### Densities of states near the Fermi level of crystals of space group P-3m1

Below are the densities of states near the Fermi level of 10 crystals of space group P-3m1. We calculated them with WC, using FLEUR. The calculations used structures already relaxed with a different method, r2SCAN. Bear in mind that the mean atomic mass is not a computed value. The formula fixes it.

```
crystal,DOS within 0.2 eV of the Fermi level (states/eV per atom),mean atomic mass (u)
Ti3SbO2,0.840,50
In3Te2S,0.433,105
PdIr5,1.033,178
Si2Sn,0.262,58
SrZn2Sb2,0.041,92
LaAl2Sb2,0.642,87
SrAl2GaSi,0.309,48
TiCrAlC,0.469,35
Ir3Si2,0.206,127
In3Pd2,0.299,111
```

Sorting by mean atomic mass does not sort by density of states near the Fermi level. In this set they seem unrelated. Split the table in two. The 3 crystals that contain silicon have a mean density of states near the Fermi level of 0.259 states/eV per atom. The others have a mean of 0.537 states/eV per atom.